Table of mean nearest-neighbour distance and minimum direct gap for films that contain oxygen

Below are 9 films that contain oxygen. For each one the mean nearest-neighbour distance and minimum direct gap were calculated with revPBE, using SIESTA 5.4.2.

\begin{tabular}{lrrrr}
\hline
crystal & crystal structure & film & mean nearest-neighbour distance (Å) & minimum direct gap (eV) \\
\hline
YTaO4(100) & I-4m2 & 6.0 Å & 1.9887 & 1.96 \\
Ag6SeO2(111) & – & 8 Å, Se at the surface & 2.1847 & 0.88 \\
TiO2(010) & Pnma & 5.6 Å & 1.8279 & 3.37 \\
TiSnO4(010) & – & 10 Å, O at the surface & 1.9921 & 1.36 \\
Ag6SO2(111) & – & 8 Å, S at the surface & 2.1680 & 0.94 \\
Ta2O5(010) & Pmmn & 13.1 Å & 1.9171 & 2.25 \\
NaBiO2(001) & C2/c & 7.2 Å & 2.2806 & 1.34 \\
HfO2(100) & P4\_2/nmc & 9.0 Å & 2.0704 & 3.39 \\
Ag2O(111) & – & 8 Å, O at the surface & 2.1146 & 0.67 \\
\hline
\end{tabular}

HfO2(100) has the largest minimum direct gap in the table, 3.39 eV. The smallest minimum direct gap belongs to Ag2O(111), with 0.67 eV. As a rule, the minimum direct gap is smaller in the crystals whose mean nearest-neighbour distance is larger. The rule is not strict.

The trend has exceptions. One is NaBiO2(001). Its mean nearest-neighbour distance is 2.2806 Å, above the 2.1146 Å of Ag2O(111). But its minimum direct gap, 1.34 eV, is larger than the 0.67 eV of Ag2O(111). Another exception is HfO2(100) compared with YTaO4(100). Its mean nearest-neighbour distance is larger: 2.0704 Å, while YTaO4(100) has 1.9887 Å. Still, its minimum direct gap of 3.39 eV is larger than the 1.96 eV of YTaO4(100). On average, the minimum direct gap is 0.83 eV for the crystals that contain silver, of which there are 3. It is 2.28 eV for the rest.